### Tantalum-doped crystals and their change in volume per atom, density of states near the Fermi level, distance to the site's neighbours and substitution energy

The following table gives the change in volume per atom, density of states near the Fermi level, distance to the site's neighbours and substitution energy for 9 tantalum-doped crystals. Every entry is the result of a PBEsol calculation performed with the unnamed plane-wave code.

| crystal | crystal structure | defect | change in volume (%) | DOS within 0.4 eV of the Fermi level (states/eV per atom) | mean distance to neighbours (Å) | substitution energy (eV) |
|---|---|---|---|---|---|---|
| Zr5Si3 | P6_3/mcm | Ta-doped, cell of 32 atoms | −0.9 | 0.521 | 2.7479 | 0.32 |
| NbNi3 | Pmmn | Ta-doped, cell of 32 atoms | 0.0 | 0.654 | 2.5735 | −0.21 |
| NbIr | P4/mmm | Ta-doped, cell of 32 atoms | 0.0 | 0.829 | 2.8092 | −0.14 |
| TiAl2 | I4_1/amd | Ta-doped, cell of 24 atoms | 0.2 | 0.465 | 2.8218 | 0.57 |
| Ti3Au | Pm-3n | Ta-doped, cell of 32 atoms | 0.3 | 1.036 | 2.9397 | 0.29 |
| Ti3VAl2C2 | P3m1 | Ta-doped, cell of 32 atoms | 0.3 | 0.442 | 2.1246 | 0.28 |
| TiC | rock salt | Ta-doped, cell of 32 atoms | 0.8 | 0.172 | 2.1679 | −0.07 |
| Ge | diamond | Ta-doped, cell of 32 atoms | 0.9 | 0.198 | 2.5180 | 3.34 |
| IrO2 | P4_2/mnm | Ta-doped, cell of 24 atoms | 1.8 | 0.399 | 1.9776 | −5.75 |

The largest change in volume per atom in the table belongs to Ta-doped IrO2 and the smallest to Ta-doped Zr5Si3. I find that density of states near the Fermi level and change in volume per atom tend to move in opposite directions: where the density of states near the Fermi level is higher, the change in volume per atom is usually smaller. I note an exception in Ta-doped Ti3Au and Ta-doped Zr5Si3. Although Ta-doped Ti3Au has a higher density of states near the Fermi level (1.036 states/eV per atom) than Ta-doped Zr5Si3 (0.521 states/eV per atom), its change in volume per atom of 0.3 % is larger than the −0.9 % found for Ta-doped Zr5Si3.